### Films that contain oxygen: ionisation energy, surface energy, minimum direct gap and electron affinity

We calculated the ionisation energy, surface energy, minimum direct gap and electron affinity of 13 films that contain oxygen. The method was PBE, and the program was Quantum ESPRESSO 7.5.

| crystal | crystal structure | film | ionisation energy (eV) | surface energy (J/m²) | minimum direct gap (eV) | electron affinity (eV) |
|---|---|---|---|---|---|---|
| Li2AlGaO4(010) | C2/m | 4.3 Å | 5.342 | 1.8 | 1.9 | 3.40 |
| Al2O3(11-20) | R3m | 10.6 Å | 6.691 | 1.4 | 3.4 | 3.40 |
| Y2O3(0001) | R-3c | 12.7 Å | 3.429 | 1.4 | 2.3 | 1.23 |
| ZrTiO4(010) | Pc | 10.0 Å | 7.161 | 1.2 | 3.0 | 4.24 |
| SnO2(100) | rutile | 12.0 Å | 7.985 | 1.1 | 1.4 | 6.63 |
| TiO2(100) | Pbcn | 4.6 Å | 7.902 | 1.0 | 3.1 | 4.82 |
| ZrHfO4(110) | I4_1/a | 7.2 Å | 5.936 | 0.9 | 3.7 | 2.29 |
| Mg2ZnO3(100) | C2/m | 19.2 Å | 5.169 | 0.7 | 2.6 | 2.67 |
| TiGeO4(100) | Cmmm | 9.7 Å | 7.467 | 0.6 | 1.0 | 6.43 |
| Ba2PbO4(001) | I4/mmm | 13.4 Å | 4.025 | 0.5 | 1.5 | 2.60 |
| Ag2CO3(001) | P2_1/m | 10.0 Å | 6.037 | 0.2 | 1.2 | 4.94 |
| KIO4(001) | I4_1/a | 13.0 Å | 7.788 | 0.1 | 2.5 | 5.31 |
| CO2(001) | P4_12_12 | 9.9 Å | 9.152 | -0.7 | 5.7 | 3.57 |

Of all crystals listed, SnO2(100) has the largest electron affinity (6.63 eV). Y2O3(0001) has the smallest electron affinity (1.23 eV). Sorting by electron affinity roughly sorts the crystals by ionisation energy as well. Where the electron affinity is larger, the ionisation energy is usually higher. Compare TiGeO4(100) with CO2(001). The electron affinity is 6.43 eV for TiGeO4(100) and 3.57 eV for CO2(001). The ionisation energy, however, is 7.467 eV for TiGeO4(100) and 9.152 eV for CO2(001), so that of TiGeO4(100) is lower. The tendency also fails for Mg2ZnO3(100) compared with ZrHfO4(110). The electron affinity is 2.67 eV for Mg2ZnO3(100) and 2.29 eV for ZrHfO4(110), so Mg2ZnO3(100) has the larger electron affinity. The ionisation energy is 5.169 eV for Mg2ZnO3(100) and 5.936 eV for ZrHfO4(110), so that of Mg2ZnO3(100) is lower. Splitting the table helps here. The 3 crystals that contain titanium average 5.16 eV in electron affinity, and the rest average 3.60 eV.